**Calculated band gaps of crystals that contain caesium**

Listed below are 12 crystals that contain caesium together with their band gaps, as calculated with WC in Quantum ESPRESSO 7.5. The geometries used here come from an earlier relaxation with PBE. The mean atomic mass is not a result of the calculations. It follows directly from the chemical formula.

\begin{tabular}{lrrr}
\hline
crystal & structure & mean atomic mass (u) & band gap (eV) \\
\hline
CsRbHfCl6 & F-43m & 67.73 & 4.2 \\
Cs2InAuBr6 & Fm-3m & 105.70 & 0.0 \\
CsLiBrCl & R3m & 63.80 & 4.1 \\
Cs2Pt & P6\_3/mmc & 153.63 & 1.6 \\
Cs3BiSbBr9 & P3m1 & 103.47 & 2.3 \\
CsTlAs2F12 & P-1 & 44.69 & 4.8 \\
Cs2GaTlI3F3 & R3m & 97.76 & 1.2 \\
Cs3Sb2Br9 & P-3m1 & 97.24 & 2.0 \\
Cs2GePbBr6 & P4/mmm & 102.51 & 1.0 \\
Cs2GePbI6 & P4/mmm & 130.71 & 0.8 \\
CsRbTiCl6 & F-43m & 53.22 & 2.2 \\
Cs2GaTlCl3F3 & R3m & 70.33 & 1.2 \\
\hline
\end{tabular}

As a rule, crystals with a higher mean atomic mass tend to have a smaller band gap, though the tendency is not strict. A counterexample is provided by Cs3BiSbBr9 and Cs2GaTlCl3F3. With a mean atomic mass of 103.47 u, Cs3BiSbBr9 lies above Cs2GaTlCl3F3 at 70.33 u, but its band gap, at 2.3 eV, is larger than the 1.2 eV found for Cs2GaTlCl3F3.

The same kind of deviation appears for Cs2Pt relative to Cs2GePbBr6. Here Cs2Pt has the higher mean atomic mass, 153.63 u against 102.51 u, and yet a band gap of 1.6 eV, which is larger than the value of 1.0 eV for Cs2GePbBr6. In this set, no crystal exceeds CsTlAs2F12 in band gap (4.8 eV), and none falls below Cs2InAuBr6 (0.0 eV).